**Crystals that contain selenium compared by band gaps**

We calculated the band gaps of 10 crystals that contain selenium with r2SCAN+D3(BJ), running the calculations in VASP. The table gathers the results. Before these calculations, the crystal structures had been relaxed with a different method, PBE+D3(BJ). One column needs no calculation at all: the mean atomic mass comes straight from the formula.

```
crystal,structure,mean atomic mass (u),band gap (eV)
BiSe,P-3m1,144,0.00
Sn2TeSe3,C2/m,100,0.00
BiSe,P2_1/c,144,0.00
InSb3Te5Se,Cm,120,0.00
Sb2As2Te3Se3,Pm,101,0.24
Ga3InTe2Se2,P3m1,92,0.28
InBiSe3,C2/m,112,0.63
Sn3Se4S2,P-1,82,0.84
Sn2SeS3,P2_1/m,69,1.10
Al2In2Se3S,P3m1,69,1.33
```

Sort the rows by band gap and the mean atomic mass mostly drops as you go, so a larger band gap usually means a lower mean atomic mass. InBiSe3 and Sn2TeSe3 run against this tendency. InBiSe3 has the larger band gap of the two (0.63 eV and 0.00 eV), while its mean atomic mass is higher (112 u and 100 u). If we take only the crystals that contain sulfur, there are 3 of them, and their mean band gap is 1.09 eV. The remaining ones come to 0.16 eV.